## Crystals that contain gallium: minimum direct gaps

Calculated minimum direct gaps are tabulated for 12 crystals that contain gallium. Calculations were done with G0W0@PBE in VASP. A separate LDA relaxation preceded these calculations. The mean atomic mass column is fixed by composition and is not a result of the calculations.

| crystal | structure | minimum direct gap (eV) | mean atomic mass (u) |
|---|---|---|---|
| LiGaO2 | P6_3/mmc | 4.795 | 27 |
| Al3GaIn2N6 | P3m1 | 3.434 | 39 |
| YScGaN3 | P3m1 | 2.550 | 41 |
| Ga2CS | R3m | 2.117 | 46 |
| Ga2InN3 | P3m1 | 1.226 | 49 |
| GaInS3 | Cm | 2.189 | 56 |
| GaIn2BiO6 | R3 | 3.497 | 60 |
| Ga2AsP | Pmn2_1 | 1.679 | 61 |
| GaAlAs2 | P-4m2 | 1.947 | 62 |
| GaAlAs2 | P3m1 | 1.708 | 62 |
| GaIn5P6 | Pm | 1.362 | 69 |
| GaAlSb2 | P3m1 | 0.851 | 85 |

Of all entries, LiGaO2 has the largest minimum direct gap (4.795 eV) and GaAlSb2 the smallest (0.851 eV). A tendency is seen: as the minimum direct gap rises, the mean atomic mass mostly falls. Against this trend, the mean atomic mass of GaAlAs2 (P-4m2) (62 u) is higher than that of Ga2InN3 (49 u), even though the minimum direct gap of GaAlAs2 (P-4m2) (1.947 eV) is larger than that of Ga2InN3 (1.226 eV).